# Table: formation energy and mean nearest-neighbour distance of crystals that contain caesium

Calculations with PET-MAD-S 1.6 in UPET gave the formation energy and mean nearest-neighbour distance listed here. The table holds 9 crystals that contain caesium. Note on the mass column: it is taken from the formula, not from the calculations.

| crystal | structure | mean atomic mass (u) | formation energy (eV/atom) | mean nearest-neighbour distance (Å) |
|---|---|---|---|---|
| CsRbSCl6 | P4_2/mmc | 51.46 | -1.240 | 2.607 |
| Cs2SnF6 | P-3m1 | 55.39 | -3.032 | 2.232 |
| Cs2CdHgH6 | Fm-3m | 58.49 | 0.014 | 2.313 |
| CsRbScTlCl6 | F-43m | 68.04 | -2.169 | 2.823 |
| CsRbTlSbCl6 | F-43m | 75.72 | -1.574 | 2.949 |
| CsCdBr3 | P6_3/mmc | 97.01 | -1.620 | 3.003 |
| CsSnBr3 | cubic perovskite | 98.27 | -1.479 | 3.153 |
| Cs2Pb2Br3Cl3 | P-4m2 | 102.63 | -1.686 | 3.119 |
| Cs2CdHgBr6 | P-3m1 | 105.82 | -1.461 | 3.012 |

As a rule, a larger mean nearest-neighbour distance comes with a higher mean atomic mass. The rule is not strict. Compare CsSnBr3 with Cs2CdHgBr6. CsSnBr3 has the larger mean nearest-neighbour distance: 3.153 Å against 3.012 Å. Its mean atomic mass is lower, though: 98.27 u against 105.82 u. CsSnBr3 has the largest mean nearest-neighbour distance, at 3.153 Å. Cs2SnF6 has the smallest, at 2.232 Å.